We ran PBEsol calculations in the unnamed code on 10 films that contain hafnium and collected their electron affinity, minimum direct gap, surface energy and ionisation energy in the table below.

<table>
<tr><th>crystal</th><th>crystal structure</th><th>film</th><th>electron affinity (eV)</th><th>minimum direct gap (eV)</th><th>surface energy (J/m²)</th><th>ionisation energy (eV)</th></tr>
<tr><td>Hf2N2O(100)</td><td>C2/m</td><td>11.1 Å</td><td>3.02</td><td>2.13</td><td>1.738</td><td>4.8</td></tr>
<tr><td>HfO2(001)</td><td>rutile</td><td>6.4 Å</td><td>2.27</td><td>4.29</td><td>1.641</td><td>6.5</td></tr>
<tr><td>HfTiO4(001)</td><td>C2/m</td><td>7.2 Å</td><td>3.33</td><td>3.07</td><td>1.513</td><td>6.2</td></tr>
<tr><td>HfSiO4(110)</td><td>I4_1/amd</td><td>4.7 Å</td><td>3.84</td><td>4.02</td><td>1.368</td><td>7.9</td></tr>
<tr><td>SrHfO3(001)</td><td>Pnma</td><td>5.7 Å</td><td>2.07</td><td>3.26</td><td>1.225</td><td>5.3</td></tr>
<tr><td>ZrHfO4(100)</td><td>Pmmn</td><td>3.6 Å</td><td>2.51</td><td>3.72</td><td>0.969</td><td>6.2</td></tr>
<tr><td>HfTiSe4(010)</td><td>Pc</td><td>12.9 Å</td><td>5.19</td><td>0.66</td><td>0.965</td><td>5.7</td></tr>
<tr><td>MgHfIn2O6(11-20)</td><td>P-3m1</td><td>7.0 Å</td><td>4.04</td><td>1.85</td><td>0.855</td><td>5.9</td></tr>
<tr><td>BaHfAs2(11-20)</td><td>R-3m</td><td>8.0 Å</td><td>3.26</td><td>0.16</td><td>0.824</td><td>3.4</td></tr>
<tr><td>K4HfCS6(010)</td><td>Imm2</td><td>17.0 Å</td><td>2.95</td><td>1.73</td><td>0.240</td><td>4.6</td></tr>
</table>

If you sort by minimum direct gap, you will see the surface energy climb along with it for most of the crystals, though not for every one. Take HfSiO4(110) (minimum direct gap 4.02 eV, surface energy 1.368 J/m²) and Hf2N2O(100) (minimum direct gap 2.13 eV, surface energy 1.738 J/m²). The first has the larger minimum direct gap, but its surface energy is lower, which goes against the trend. If we take only the 7 crystals that contain oxygen, the surface energy averages 1.330 J/m². Over the remaining crystals it averages 0.676 J/m².